# Calculated formation energy and density of crystals of space group P-6m2 that contain sulfur

The following table gives calculated values for the formation energy and density of 15 crystals of space group P-6m2 that contain sulfur. All values come from rev-vdW-DF2 calculations performed in Quantum ESPRESSO.

```
crystal,formation energy (eV/atom),density (g/cm³)
Mo3SnS8,-0.7473,4.836
HgSnS2,-0.1598,5.218
WMo3S8,-1.0205,5.604
In2SeS,-0.5421,4.981
WTeS,-0.4043,8.847
ZrReTe2S2,-0.4422,7.258
TaMoS4,-1.1118,5.999
TaMoSe2S2,-0.8922,6.926
Al2SeS,-0.8653,2.907
ReW2MoS8,-0.8382,7.025
WSnS4,-0.4832,5.910
HfMoPb2S4,-0.9323,7.538
Ga2SeS,-0.6340,4.459
TiMoS4,-1.1685,4.080
ZrW2MoS8,-1.0584,5.932
```

In these data the formation energy shows no consistent dependence on the density. The sequence Al2SeS 2.907 g/cm³, Ga2SeS 4.459 g/cm³, In2SeS 4.981 g/cm³ shows the density growing with each step down the group. A similar density does not imply a similar formation energy: TaMoS4 and WSnS4 have densities of 5.999 g/cm³ and 5.910 g/cm³ but formation energies of -1.1118 eV/atom and -0.4832 eV/atom.